## Calculated minimum optical phonon frequency and lattice parameter a for crystals of space group R3m that contain iodine

This table gives calculated minimum optical phonon frequency and lattice parameter a of 6 crystals of space group R3m that contain iodine. The calculations were done with LDA in SIESTA 5.4.2.

| crystal | min. optical phonon at Γ (cm⁻¹) | a (Å) |
|---|---|---|
| Zn2AsI | 34 | 4.14 |
| Mg2AsI | 38 | 4.40 |
| AuBiPI | 54 | 4.20 |
| CuBiPI | 60 | 3.99 |
| NaBiPI | 60 | 4.11 |
| AgBiPI | 65 | 4.07 |

The largest lattice parameter a belongs to Mg2AsI with 4.40 Å, the smallest lattice parameter a to CuBiPI with 3.99 Å. Crystals with larger lattice parameters a mostly have lower minimum optical phonon frequencies. The trend does not always hold. Mg2AsI has a larger lattice parameter a than Zn2AsI (4.40 Å against 4.14 Å), yet its minimum optical phonon frequency is higher: 38 cm⁻¹ compared with 34 cm⁻¹. The values CuBiPI 3.99 Å, AgBiPI 4.07 Å, AuBiPI 4.20 Å show the lattice parameter a rising at each step down the group.